The table lists the volume per atom, density and density of states near the Fermi level of 7 crystals that contain boron. All values were calculated with PBEsol in VASP 6.6.1.

| crystal | volume per atom (Å³) | density (g/cm³) | DOS within 0.2 eV of the Fermi level (states/eV per atom) |
|---|---|---|---|
| CoNi2PtB2 (Fmm2) | 9.396 | 11.576 | 0.6 |
| Fe2WB4 (Immm) | 8.139 | 9.874 | 0.5 |
| FeNiB2 (I-4m2) | 7.790 | 7.256 | 0.6 |
| InB3As2N2 (P3m1) | 12.273 | 5.499 | 0.1 |
| LaB3C3 (R3m) | 9.807 | 5.016 | 0.2 |
| AlBSbN (Cm) | 15.607 | 4.616 | 0.3 |
| GaBPN (Cm) | 12.009 | 4.339 | 0.1 |

Crystals with a higher density mostly have a higher density of states near the Fermi level as well. InB3As2N2 and AlBSbN go against this tendency. InB3As2N2 has the higher density, 5.499 g/cm³ against 4.616 g/cm³. Yet its density of states near the Fermi level is lower, 0.1 states/eV per atom against 0.3 states/eV per atom. Sorted by density, the table starts with GaBPN at 4.339 g/cm³. It ends with CoNi2PtB2 at 11.576 g/cm³. Split the table into the 3 crystals that contain nitrogen and the others. The mean density is 4.818 g/cm³ in the first group. It is 8.431 g/cm³ in the second.